The table lists the density of states near the Fermi level and maximum atomic spin moment of 14 point defects in crystals that contain palladium, calculated with PBE in VASP 6.6.1.

| crystal | crystal structure | defect | DOS within 0.4 eV of the Fermi level (states/eV per atom) | max. spin moment of an atom (μB) |
|---|---|---|---|---|
| MnZnPd4 | P2_1/m | Pd vacancy (next to 1 Mn, 8 Pd and 4 Zn), cell of 23 atoms | 0.43 | 4.0 |
| Fe3Ni4Pd2Pt3 | Pmm2 | 25% Mn | 0.97 | 3.5 |
| MnFe2Ni7Pd2 | Pm | 7.14% Al | 0.83 | 3.5 |
| Fe2Pd3Pt3 | P4mm | 12.5% Cu | 1.01 | 3.3 |
| FeCoPd | I4mm | Pd vacancy, cell of 26 atoms | 0.96 | 2.9 |
| FePd | R-3m | 25% Ag | 0.94 | 2.9 |
| Fe3Pd | Cu3Au type | Pd vacancy, cell of 31 atoms | 1.14 | 2.8 |
| CoNiPdPt | Pmmm | 12.5% Al | 1.35 | 2.0 |
| Pd4Pt2Si2Ge | Amm2 | Fe-doped, cell of 36 atoms | 0.29 | 2.0 |
| CoPd | R-3m | Co vacancy, cell of 31 atoms | 1.26 | 1.9 |
| Co5Pd2 | R-3m | 5% Ni | 1.10 | 1.8 |
| NiPd5 | P-3m1 | Li-doped, cell of 24 atoms | 1.39 | 0.9 |
| NiPd | R-3m | 25% Cd | 1.33 | 0.8 |
| Ni3Pd | P4/mmm | 12.5% Ag | 1.53 | 0.7 |

The density of states near the Fermi level and the maximum atomic spin moment tend to move in opposite directions: a higher density of states near the Fermi level usually goes with a smaller maximum atomic spin moment. The tendency does not hold for Fe3Ni4Pd2Pt3 with 25% Mn and Fe-doped Pd4Pt2Si2Ge. Although the density of states near the Fermi level of Fe3Ni4Pd2Pt3 with 25% Mn is higher (0.97 states/eV per atom against 0.29 states/eV per atom), its maximum atomic spin moment is larger (3.5 μB against 2.0 μB). The tendency also fails for CoNiPdPt with 12.5% Al and Co5Pd2 with 5% Ni. Although CoNiPdPt with 12.5% Al has the higher density of states near the Fermi level, 1.35 states/eV per atom against 1.10 states/eV per atom for Co5Pd2 with 5% Ni, its maximum atomic spin moment of 2.0 μB is larger than that of Co5Pd2 with 5% Ni, which is 1.8 μB. For the 6 crystals that contain iron, the mean maximum atomic spin moment comes to 3.1 μB. The remaining crystals have a mean of 1.8 μB.